For 17 crystals that contain fluorine we calculated the minimum direct gaps with r2SCAN in VASP 6.6.1, and the table collects those values. Just so it's clear, the relaxation of the structures was done earlier, with PBE. Keep in mind that the mean atomic mass comes from the formula, not from the calculations.

| crystal | minimum direct gap (eV) | mean atomic mass (u) |
|---|---|---|
| LuF3 (P-3m1) | 8.166 | 58 |
| BaF2 (fluorite) | 7.250 | 58 |
| CaClF (P6_3/mmc) | 6.204 | 32 |
| RbF (rock salt) | 6.195 | 52 |
| CsRbF2 (R-3m) | 6.189 | 64 |
| Rb2SnF6 (P-3m1) | 6.166 | 45 |
| KScZn2F8 (Cm) | 5.177 | 31 |
| PbF2 (Pnma) | 5.045 | 82 |
| MgSbF5 (P2_1/c) | 4.634 | 34 |
| Mg3Br4F2 (I4/mmm) | 3.935 | 48 |
| RbAgGeF6 (P3m1) | 3.486 | 42 |
| Cs3TiF7 (P4/mbm) | 3.444 | 53 |
| CaZnPt2F12 (P-1) | 2.725 | 45 |
| ZnCdPt2F12 (P-1) | 2.488 | 50 |
| ZnPtF6 (R-3) | 2.417 | 47 |
| BaCeO2F2 (R3m) | 2.120 | 58 |
| Tl12Br8NF (P4/m) | 1.265 | 142 |

For minimum direct gap, the two ends are LuF3 at 8.166 eV and Tl12Br8NF at 1.265 eV. If you try to match minimum direct gap against mean atomic mass, nothing systematic comes out here.